Density, bulk modulus and maximum zone-centre phonon frequency without LO shift of crystals that contain aluminium

I run r2SCAN calculations in the unnamed code for 10 crystals that contain aluminium, and the table shows the resulting density, bulk modulus and maximum zone-centre phonon frequency without LO shift.

```
crystal              density (g/cm³)  bulk modulus (GPa)  max. phonon at Γ, no LO shift (cm⁻¹)
ScAl2GaSb4 (P4/mmm)            5.607                62.3                                   242
AlAg (WC type)                 6.828               104.4                                   260
Al6Ag (R-3)                    3.937                93.8                                   304
AlNiCu2 (F-43m)                7.580               168.4                                   319
Ti2AlGa (Pmmm)                 5.078               124.7                                   322
Al7Sn (P4/mmm)                 3.677                77.5                                   328
TiAl3 (Cu3Au type)             3.456               116.1                                   360
Al4SbAsP2 (Cm)                 3.286                75.3                                   420
AlGaInP3 (P3m1)                3.809                80.6                                   441
Al2PN (P-4m2)                  2.775               129.8                                   530
```

The density and the maximum zone-centre phonon frequency without LO shift mostly run against each other. A higher density usually comes with a lower maximum zone-centre phonon frequency without LO shift. Compare AlNiCu2 with ScAl2GaSb4. The density is 7.580 g/cm³ for AlNiCu2 and 5.607 g/cm³ for ScAl2GaSb4. The maximum zone-centre phonon frequency without LO shift is 319 cm⁻¹ and 242 cm⁻¹. So AlNiCu2 has the higher density and yet the higher maximum zone-centre phonon frequency without LO shift. One more counterexample involves TiAl3 and AlGaInP3. For TiAl3 the density is 3.456 g/cm³, and for AlGaInP3 it is 3.809 g/cm³, so AlGaInP3 has the higher density, but the maximum zone-centre phonon frequency without LO shift of AlGaInP3 (441 cm⁻¹) is higher than that of TiAl3 (360 cm⁻¹).